### Calculated mean nearest-neighbour distance and density of crystals of space group P3m1

For 9 crystals of space group P3m1 I have computed the mean nearest-neighbour distance and density with PBE, using Quantum ESPRESSO. The results are collected in the table below.

| crystal | mean nearest-neighbour distance (Å) | density (g/cm³) |
|---|---|---|
| In2Au2Bi | 2.889 | 10.7 |
| AlIn2As3 | 2.574 | 4.8 |
| AlGaIn2As3P | 2.516 | 4.7 |
| Al2Ga4As3P3 | 2.421 | 4.0 |
| NiHgAsBr | 2.400 | 7.2 |
| Sc2SeC | 2.246 | 3.5 |
| TiTa4WC6 | 2.211 | 13.0 |
| Al2GaP2N | 2.154 | 3.1 |
| BSbN2 | 1.750 | 6.0 |

For these crystals, density and mean nearest-neighbour distance seem to vary independently of one another.